Table of density and maximum zone-centre phonon frequency without LO shift for crystals that contain oxygen

Listed are 10 crystals that contain oxygen with their density and maximum zone-centre phonon frequency without LO shift, as calculated in SevenNet 0.13.0 with SevenNet-l3i5+D3(BJ).

| crystal | structure | density (g/cm³) | max. phonon at Γ, no LO shift (cm⁻¹) |
|---|---|---|---|
| MgScGaO4 | R3m | 4.2 | 647.4 |
| Sr2TiPbO6 | I4/m | 6.5 | 725.6 |
| Al2AsPO8 | P222 | 2.7 | 1057.5 |
| LuTaO4 | P-4m2 | 10.7 | 695.8 |
| CsNaI2O8 | R-3m | 4.0 | 837.1 |
| Zn3CdO4 | Amm2 | 5.9 | 535.1 |
| MgGeO3 | C2/m | 4.7 | 810.6 |
| Mg2Ga2O5 | P2_1/m | 4.1 | 767.0 |
| LaScAl2O6 | P-3m1 | 4.7 | 795.8 |
| ZnSn3O4 | Pmm2 | 5.8 | 489.6 |

In maximum zone-centre phonon frequency without LO shift, the table spanned 489.6 cm⁻¹ (ZnSn3O4) to 1057.5 cm⁻¹ (Al2AsPO8). Where the maximum zone-centre phonon frequency without LO shift was higher, the density was mostly lower. The comparison of LuTaO4 with ZnSn3O4 ran the other way. With 695.8 cm⁻¹ against 489.6 cm⁻¹, LuTaO4 had the higher maximum zone-centre phonon frequency without LO shift, yet its density of 10.7 g/cm³ was higher than the 5.8 g/cm³ of ZnSn3O4. It remains open from these calculations whether all the crystals can be made. Several are only hypothetical.